### Calculated defect formation energy and outward shift of the neighbours of point defects in crystals that contain indium

The table lists the defect formation energy and outward shift of the neighbours of 13 point defects in crystals that contain indium, all calculated with MACE-MPA-0 in MACE.

```json
[
  {"crystal": "GaIn2Sb3", "crystal structure": "P3m1", "defect": "In-on-Sb antisite (next to 4 In), cell of 24 atoms", "defect formation energy (eV)": 0.88, "mean outward shift of neighbours (Å)": -0.026},
  {"crystal": "GaInAsN", "crystal structure": "R3m", "defect": "Ga vacancy, cell of 27 atoms", "defect formation energy (eV)": 2.53, "mean outward shift of neighbours (Å)": 0.150},
  {"crystal": "In2BAsP2", "crystal structure": "I-4m2", "defect": "As-on-B antisite, cell of 30 atoms", "defect formation energy (eV)": -1.08, "mean outward shift of neighbours (Å)": 0.439},
  {"crystal": "In3AsPN", "crystal structure": "P3m1", "defect": "In vacancy (next to 1 As and 3 P), cell of 35 atoms", "defect formation energy (eV)": 2.80, "mean outward shift of neighbours (Å)": -0.440},
  {"crystal": "In6SbAsP4", "crystal structure": "Pm", "defect": "In vacancy (site 1 of 6), cell of 23 atoms", "defect formation energy (eV)": 2.98, "mean outward shift of neighbours (Å)": -0.165},
  {"crystal": "GaInO3", "crystal structure": "R-3", "defect": "In-on-Ga antisite, cell of 40 atoms", "defect formation energy (eV)": 0.94, "mean outward shift of neighbours (Å)": 0.120},
  {"crystal": "AlGaIn2N4", "crystal structure": "I-4", "defect": "In-on-Al antisite, +1.5% biaxial strain in the (001) plane, cell of 32 atoms", "defect formation energy (eV)": 3.39, "mean outward shift of neighbours (Å)": 0.222},
  {"crystal": "In2SN", "crystal structure": "R-3m", "defect": "N vacancy, cell of 27 atoms", "defect formation energy (eV)": -0.70, "mean outward shift of neighbours (Å)": -0.039},
  {"crystal": "In4As3P", "crystal structure": "P3m1", "defect": "As vacancy (site 2 of 3), cell of 31 atoms", "defect formation energy (eV)": 1.96, "mean outward shift of neighbours (Å)": -0.445},
  {"crystal": "In4Sb3P", "crystal structure": "Pmm2", "defect": "In-on-P antisite, cell of 32 atoms", "defect formation energy (eV)": 0.98, "mean outward shift of neighbours (Å)": 0.178},
  {"crystal": "MgAlInO4", "crystal structure": "R3m", "defect": "Mg-on-Al antisite, cell of 28 atoms", "defect formation energy (eV)": 1.54, "mean outward shift of neighbours (Å)": 0.124},
  {"crystal": "Al2Ga3InSb6", "crystal structure": "P3m1", "defect": "Sb vacancy (site 5 of 6), cell of 35 atoms", "defect formation energy (eV)": 3.00, "mean outward shift of neighbours (Å)": -0.596},
  {"crystal": "ScAlIn2O6", "crystal structure": "R3", "defect": "In-on-Al antisite, cell of 40 atoms", "defect formation energy (eV)": 3.94, "mean outward shift of neighbours (Å)": 0.173}
]
```

In this set, the defect formation energy does not follow the outward shift of the neighbours in any recognizable way.

Each defect is neutral, and its energy counts atoms as exchanged with the pure elements.